This table collects calculated formation energy, minimum optical phonon frequency and mean nearest-neighbour distance for 7 crystals that contain antimony. The calculations were carried out in VASP 6.6.1 with PBEsol.

```
crystal         structure  formation energy (eV/atom)  min. optical phonon at Γ (cm⁻¹)  mean nearest-neighbour distance (Å)
Na3SbAs2I2           Fmm2                     -0.4377                           -104.4                               2.8796
Cd2SbBr              P3m1                     -0.2455                             19.5                               2.7712
Al2Ga2SbAs3            Pm                     -0.2981                             58.1                               2.4795
B5SbAs2P2           I-4m2                     -0.0340                            116.7                               2.0425
GaIn4Sb5             Imm2                     -0.0787                             34.6                               2.7538
Al2GaSb3             Imm2                     -0.1103                             57.4                               2.6563
PtReSb       half-Heusler                      0.7876                            108.8                               2.6661
```

B5SbAs2P2 comes out with the highest minimum optical phonon frequency in the table, 116.7 cm⁻¹, whilst Na3SbAs2I2 has the lowest minimum optical phonon frequency, -104.4 cm⁻¹. In most cases a higher minimum optical phonon frequency goes with a smaller mean nearest-neighbour distance. PtReSb and Al2Ga2SbAs3 are a case where the tendency fails, since PtReSb has the higher minimum optical phonon frequency (108.8 cm⁻¹ compared with 58.1 cm⁻¹) but a mean nearest-neighbour distance that is larger (2.6661 Å compared with 2.4795 Å). It should be pointed out that the negative frequencies in the table are imaginary frequencies written with a minus sign. Their presence means the structure is not stable as it stands. This type of calculation does not establish that every crystal listed can be made. Some of them exist only on paper.